**Crystals of space group P-43m: density and volume per atom**

For 7 crystals of space group P-43m, the table gives the density and volume per atom calculated with CHGNet 0.3.0+D3(BJ) in the chgnet package. Mean atomic masses in the table follow from the formulas and are not results of the calculations.

| crystal | mean atomic mass (u) | density (g/cm³) | volume per atom (Å³) |
|---|---|---|---|
| ZrI4 | 120 | 4.415 | 45.05 |
| Cd4Te3S | 108 | 5.587 | 32.12 |
| Cd4TeS3 | 84 | 5.085 | 27.49 |
| Al4SbAs3 | 57 | 3.967 | 23.78 |
| ScGa3N4 | 39 | 5.287 | 12.18 |
| ScAl3N4 | 23 | 3.338 | 11.31 |
| ScB3N4 | 17 | 3.532 | 7.84 |

The largest volume per atom in the table belongs to ZrI4 (45.05 Å³), the smallest to ScB3N4 (7.84 Å³). Volume per atom follows mean atomic mass exactly: ranked by either, the crystals stand in the same order.

Volume per atom rises at each step along ScB3N4 7.84 Å³, ScAl3N4 11.31 Å³, ScGa3N4 12.18 Å³, where one element moves down its group. The 3 crystals that contain scandium have a mean volume per atom of 10.44 Å³, the others one of 32.11 Å³.